The density, elastic constant C13 and minimum direct gap in this table were calculated for 11 crystals of three elements with optB88-vdW. The calculations were run in SIESTA.

```
crystal,density (g/cm³),C13 (GPa),minimum direct gap (eV)
B2PN (P-4m2),3.090,103.2,0.7
Y2InN3 (P-3m1),6.513,79.7,2.0
AlBP2 (R3m),2.487,46.6,1.5
Al3Sb2As (I-4m2),3.902,40.4,1.0
Zn4TeSe3 (R3m),5.259,38.7,0.4
NaNbSe2 (P6_3/mmc),5.443,36.6,1.2
Al3BiSb2 (I-4m2),4.666,33.6,0.6
WMoO4 (P-6m2),8.300,21.8,1.2
GaInS2 (R3m),4.121,12.8,0.7
K2MgI4 (I4/mmm),3.576,12.6,2.8
BaLiAs (P-6m2),4.451,12.4,0.8
```

No clear connection between the elastic constant C13 and the density can be seen among these crystals. Of all entries, BaLiAs has the lowest elastic constant C13 at 12.4 GPa, and B2PN the highest at 103.2 GPa.